Table of Debye temperature, elastic constant C33 and Young's modulus for crystals that contain hafnium

Here are 14 crystals that contain hafnium with their Debye temperature, elastic constant C33 and Young's modulus, calculated with PET-OMat-S using UPET.

```
crystal,structure,elastic Debye temperature (K),C33 (GPa),Young's modulus (GPa)
Hf6Ga2Mo,P-62m,190.6,112.17,79
HfCrN2,P3m1,340.2,145.58,127
Hf2CoNiSi2,R3m,374.7,241.90,191
HfAl2W3C2,P3m1,397.2,283.58,254
HfCoO3,R-3,397.5,196.93,157
HfFeCo3Ni3,P4mm,405.1,228.40,206
HfW5N6,P-6m2,450.2,483.27,361
BaSrHf2O6,P4/mmm,481.8,321.71,245
Hf2WC3,I4/mmm,524.9,589.43,435
Hf2Nb2VN5,I4/mmm,526.4,535.64,323
ZrHf4C5,I4/mmm,538.7,482.25,401
ZrHf2TiN4,I4/mmm,541.8,512.17,347
HfVO4,R-3m,572.4,330.34,290
HfTi5O6,P-6,694.5,412.78,350
```

In terms of elastic constant C33, the range runs from 112.17 GPa for Hf6Ga2Mo up to 589.43 GPa for Hf2WC3. There is a tendency for a higher Young's modulus to come with a higher elastic constant C33.

Compare ZrHf4C5 with Hf2Nb2VN5. The Young's modulus of ZrHf4C5 is higher (401 GPa against 323 GPa), and still its elastic constant C33 of 482.25 GPa is lower than that of Hf2Nb2VN5, which is 535.64 GPa. Averaged over the 3 crystals that contain cobalt, the elastic constant C33 comes to 222.41 GPa. For the rest it is 382.63 GPa.